For 12 crystals of space group F-43m that contain oxygen, the density and mean nearest-neighbour distance given below were obtained from PET-OMAD-S calculations performed in UPET 0.3.1. Mean atomic masses were determined from the formulas and are not computed results.

| crystal | density (g/cm³) | mean nearest-neighbour distance (Å) | mean atomic mass (u) |
|---|---|---|---|
| KLaHfNbO6 | 6.8 | 2.1819 | 54.54 |
| BaSrHfTiO6 | 7.0 | 2.1506 | 54.73 |
| BaSrCaMoO6 | 5.3 | 2.1489 | 45.70 |
| BaTiSnPbO6 | 7.7 | 2.1475 | 60.71 |
| SrTiNbSnO6 | 5.9 | 2.1354 | 44.31 |
| KLaZrTiO6 | 5.3 | 2.1343 | 41.31 |
| KLaHfTiO6 | 6.5 | 2.1309 | 50.04 |
| KLaTiSnO6 | 5.8 | 2.1227 | 44.06 |
| LaTiAlSnO6 | 6.3 | 2.0666 | 42.85 |
| ZnGa4CdO8 | 6.3 | 2.0036 | 41.76 |
| CsLiCrO4 | 3.2 | 1.9213 | 36.55 |
| Be4TeO7 | 4.1 | 1.6626 | 22.97 |

KLaHfNbO6 has the largest mean nearest-neighbour distance in the table (2.1819 Å), and Be4TeO7 the smallest mean nearest-neighbour distance (1.6626 Å). Across the table, mean atomic mass and mean nearest-neighbour distance tend to increase together: crystals with a higher mean atomic mass mostly have a larger mean nearest-neighbour distance. The tendency does not hold for BaTiSnPbO6 relative to KLaHfNbO6: with 60.71 u against 54.54 u, BaTiSnPbO6 has the higher mean atomic mass, but its mean nearest-neighbour distance of 2.1475 Å is smaller than that of KLaHfNbO6, 2.1819 Å.